For 13 crystals that contain nitrogen, density, volume per atom and formation energy were calculated with VASP 6.6.1 at the PBEsol level, and the results are collected below. Only the mean atomic mass does not come from the calculations, since it follows directly from the formula.

\begin{tabular}{lrrrrr}
\hline
crystal & structure & density (g/cm³) & volume per atom (Å³) & formation energy (eV/atom) & mean atomic mass (u) \\
\hline
Hf4CN3 & C2/c & 13.80 & 11.6 & -1.785 & 96.00 \\
Y3CdN & Pm-3m & 6.02 & 21.7 & -0.965 & 78.63 \\
HfNb2Mo2N5 & I4mm & 9.91 & 10.5 & -1.042 & 62.62 \\
ZrTiMoN3 & P3m1 & 7.45 & 10.3 & -1.383 & 46.18 \\
YScGa2N4 & R-3m & 6.17 & 11.1 & -0.991 & 41.17 \\
Ti3NbMoN5 & I4mm & 6.90 & 9.7 & -1.479 & 40.25 \\
ScGa2N3 & P3m1 & 5.09 & 12.3 & -0.925 & 37.74 \\
Si2SnN4 & P2\_1/m & 4.44 & 12.3 & -0.704 & 32.99 \\
Ti4Cr4CN7 & Amm2 & 5.90 & 9.0 & -1.141 & 31.84 \\
Al5AsP2N2 & I-4m2 & 3.09 & 16.1 & -0.637 & 29.98 \\
AsP2N5 & Cm & 4.24 & 10.1 & -0.085 & 25.86 \\
MnCN2 & P-6m2 & 3.59 & 11.0 & -0.022 & 23.74 \\
Na3N & P6/mmm & 1.72 & 20.0 & 0.237 & 20.74 \\
\hline
\end{tabular}

Among these crystals, Na3N has the highest formation energy (0.237 eV/atom) and Hf4CN3 the lowest (−1.785 eV/atom). In general, the density is lower where the formation energy is higher, with some exceptions. For HfNb2Mo2N5 and Ti3NbMoN5, things go the other way: HfNb2Mo2N5 leads in formation energy with −1.042 eV/atom against −1.479 eV/atom, but its density is higher, at 9.91 g/cm³ compared with 6.90 g/cm³. The 3 crystals that contain titanium have a mean formation energy of −1.334 eV/atom, and the others one of −0.692 eV/atom.